# Crystals that contain hafnium: volume per atom and density

Here you find 8 crystals that contain hafnium with their volume per atom and density, all calculated with PBEsol+D3 using GPAW 26.7.0.

\begin{tabular}{lrr}
\hline
crystal & volume per atom (Å³) & density (g/cm³) \\
\hline
HfN (rock salt) & 11.23 & 14.2 \\
HfN (NiAs type) & 11.25 & 14.2 \\
HfC (NiAs type) & 12.10 & 13.1 \\
HfC (rock salt) & 12.12 & 13.1 \\
HfB2 (P6/mmm) & 9.66 & 11.5 \\
HfN (zinc blende) & 14.26 & 11.2 \\
HfPbO3 (cubic perovskite) & 13.90 & 10.4 \\
HfS2 (CdI2 type) & 20.92 & 6.4 \\
\hline
\end{tabular}

A higher density tends to come with a smaller volume per atom here, although the pattern is not strict. Among the exceptions I count HfN (NiAs type) and HfB2. Here the crystal with the higher density, HfN (NiAs type) (14.2 g/cm³ against 11.5 g/cm³), has the larger volume per atom (11.25 Å³ against 9.66 Å³). HfN (NiAs type) is denser than HfB2 even though its volume per atom is larger. The reason is that its atoms are heavier on average: 96.2 u against 66.7 u. Since density is the mean atomic mass divided by the volume per atom, this explains it fully. No crystal in the table has a volume per atom above that of HfS2 (20.92 Å³) or below that of HfB2 (9.66 Å³).